Point defects in crystals that contain silver: distance to the site's neighbours, maximum gap near the Fermi level and change in volume per atom

This page collects the calculated distance to the site's neighbours, maximum gap near the Fermi level and change in volume per atom of 18 point defects in crystals that contain silver, obtained with PBEsol in VASP 6.6.1.

\begin{tabular}{lrrrrr}
\hline
crystal & crystal structure & defect & mean distance to neighbours (Å) & max. gap near the Fermi level (eV) & change in volume (\%) \\
\hline
LiAgCl2 & R-3m & Co-doped, cell of 28 atoms & 2.38 & 0.932 & -1.9 \\
Ag2O & P4\_2/nnm & 25\% N, −0.8\% biaxial strain in the (001) plane & 1.99 & 0.218 & -1.9 \\
AgI & rock salt & 6.25\% S & 2.57 & 0.259 & -1.5 \\
Ag2IBr & R3m & Cl-doped, cell of 28 atoms & 2.59 & 0.876 & -0.9 \\
Ag3SBr & R3 & 25\% Se & 2.75 & 0.594 & -0.8 \\
TaCu2AgSe4 & P-42m & Mo-doped, cell of 32 atoms & 2.42 & 0.882 & -0.5 \\
Li3Ag3BrCl5 & P3m1 & Au-doped, cell of 36 atoms & 2.77 & 0.997 & -0.1 \\
AgSbO3 & Fd-3m & Sn-doped, cell of 40 atoms & 2.05 & 0.271 & 0.0 \\
GaAgTe2 & I-42d & Al-doped, cell of 32 atoms & 2.63 & 0.354 & 0.0 \\
AgGaS2 & I-42d & 12.5\% Zn & 2.38 & 0.823 & 0.4 \\
Rb2AgSb & Cmcm & 12.5\% Mg & 2.75 & 0.973 & 1.1 \\
AgBr & rock salt & Te-doped, cell of 32 atoms & 2.75 & 0.407 & 1.2 \\
Ag3AsSe4 & I-42m & Hg-doped, cell of 32 atoms & 2.66 & 0.466 & 1.2 \\
MgAg2SnS4 & I-4 & Bi-doped, cell of 32 atoms & 2.61 & 0.610 & 1.3 \\
AgCl & R-3m & 12.5\% Cd, +2.4\% biaxial strain in the (111) plane & 2.80 & 0.286 & 2.5 \\
CrAgSe2 & R3m & Rb-doped, cell of 28 atoms & 3.01 & 0.252 & 4.0 \\
Cs2AgBiCl6 & Fm-3m & Pb-doped, cell of 40 atoms & 2.74 & 1.567 & 4.4 \\
AlAgO2 & P6\_3/mmc & Pb-doped, cell of 32 atoms & 2.16 & 0.519 & 6.6 \\
\hline
\end{tabular}

In this table, distance to the site's neighbours and maximum gap near the Fermi level show no clear relation. Averaged over the 4 crystals that contain chlorine, the maximum gap near the Fermi level is 0.946 eV. For the others it is 0.536 eV. The largest maximum gap near the Fermi level belongs to Pb-doped Cs2AgBiCl6 at 1.567 eV, the smallest maximum gap near the Fermi level to Ag2O with 25% N at 0.218 eV.